Set out below are the formation energy, density of states near the Fermi level, volume per atom and density of 13 crystals of space group Pmmm. Every value was calculated with GPAW, using r2SCAN.

| crystal | formation energy (eV/atom) | DOS within 0.2 eV of the Fermi level (states/eV per atom) | volume per atom (Å³) | density (g/cm³) |
|---|---|---|---|---|
| CdSiB4 | 0.6069 | 0.19 | 10.143 | 5.0 |
| NiPtRu2 | 0.1321 | 1.37 | 13.361 | 14.2 |
| TaW2Mo | -0.1087 | 0.38 | 16.320 | 16.4 |
| HfTi3C4 | -0.1665 | 0.25 | 11.345 | 6.8 |
| Hf2TiTaSi4 | -0.3948 | 0.49 | 16.310 | 8.9 |
| HfTi2TaSi4 | -0.4176 | 0.54 | 15.644 | 7.5 |
| ZrTi2TaSi4 | -0.4416 | 0.51 | 15.696 | 6.4 |
| Ti3Al5 | -0.4586 | 0.53 | 15.837 | 3.7 |
| Hf2SiGe | -0.4636 | 0.39 | 18.270 | 10.4 |
| HfTi3Ge4 | -0.4814 | 0.44 | 16.725 | 7.6 |
| HfTi3Si4 | -0.4877 | 0.52 | 15.219 | 5.9 |
| ZrTiSiGe | -0.5257 | 0.45 | 17.076 | 5.8 |
| Mg3SnTe2Se2 | -0.9150 | 0.04 | 25.364 | 4.9 |

At 25.364 Å³, the volume per atom of Mg3SnTe2Se2 is the largest in the table, whereas that of CdSiB4, at 10.143 Å³, is the smallest. The volume per atom and the formation energy broadly move in opposite directions: where the one is larger, the other is usually lower.

Compare TaW2Mo with HfTi3Si4: the volume per atom is larger for TaW2Mo (16.320 Å³, against 15.219 Å³), whereas the formation energy is higher (-0.1087 eV/atom, against -0.4877 eV/atom). Down the group, the volume per atom increases steadily: HfTi3C4 11.345 Å³, HfTi3Si4 15.219 Å³, HfTi3Ge4 16.725 Å³. These results do not show that all of the crystals can be made. Some of them have so far been described only on paper.